I ran 7 crystals of space group P-4m2 through Quantum ESPRESSO at the PBEsol level. The table gives their transverse speed of sound, c-axis phonon-limited electron mobility at 300 K, phonon-limited hole mobility at 300 K and minimum direct gap. The mobility also draws on other calculations: HSE06 bands from VASP, and GGA electron–phonon couplings from Quantum ESPRESSO.

| crystal | transverse speed of sound (km/s) | c-axis phonon-limited electron mobility at 300 K (cm²/(V s)) | hole mobility at 300 K (cm²/(V s)) | minimum direct gap (eV) |
|---|---|---|---|---|
| MgZnTe2 | 1.9 | 651 | 65 | 1.54 |
| ZnCdSe2 | 1.9 | 729 | 70 | 0.70 |
| Zn2TeSe | 2.2 | 897 | 158 | 0.90 |
| YGaN2 | 2.5 | 531 | 39 | 1.75 |
| ScInN2 | 2.9 | 500 | 44 | 1.93 |
| Al2AsP | 3.7 | 843 | 150 | 1.32 |
| GaAl3N4 | 5.4 | 631 | 32 | 3.25 |

There is a rough inverse trend. A higher phonon-limited hole mobility at 300 K mostly comes with a smaller minimum direct gap. ZnCdSe2 and Zn2TeSe are a counterexample. With 158 cm²/(V s) against 70 cm²/(V s), Zn2TeSe has the higher phonon-limited hole mobility at 300 K. But its minimum direct gap is larger: 0.90 eV, against 0.70 eV for ZnCdSe2. GaAl3N4 has the largest minimum direct gap, at 3.25 eV. ZnCdSe2 has the smallest, at 0.70 eV. The 3 crystals that contain nitrogen have a mean minimum direct gap of 2.31 eV. The others average 1.11 eV.